Set: 10 crystals of space group R-3c. Quantities: shear modulus and elastic constant C12. Source: PBE calculations in the unnamed code.

<table>
<tr><th>crystal</th><th>shear modulus (GPa)</th><th>C12 (GPa)</th></tr>
<tr><td>In2S3</td><td>23</td><td>64.04</td></tr>
<tr><td>Al2S3</td><td>54</td><td>65.74</td></tr>
<tr><td>Sr3LiSbO6</td><td>47</td><td>67.62</td></tr>
<tr><td>Sr3LiNbO6</td><td>47</td><td>73.98</td></tr>
<tr><td>Ga2S3</td><td>27</td><td>76.17</td></tr>
<tr><td>In2O3</td><td>59</td><td>132.99</td></tr>
<tr><td>GaBO3</td><td>99</td><td>148.39</td></tr>
<tr><td>Al2O3</td><td>146</td><td>149.03</td></tr>
<tr><td>Ga2O3</td><td>87</td><td>161.11</td></tr>
<tr><td>ScInO3</td><td>57</td><td>161.33</td></tr>
</table>

The shear modulus is highest for Al2O3 and lowest for In2S3. The two values are 146 GPa and 23 GPa. A higher shear modulus usually goes with a higher elastic constant C12 in this table. Compare Al2S3 and Ga2S3. Al2S3 has the higher shear modulus, 54 GPa against 27 GPa. Its elastic constant C12, 65.74 GPa, is still lower than the 76.17 GPa of Ga2S3. The 3 crystals that contain sulfur have a mean shear modulus of 35 GPa. The rest average 77 GPa.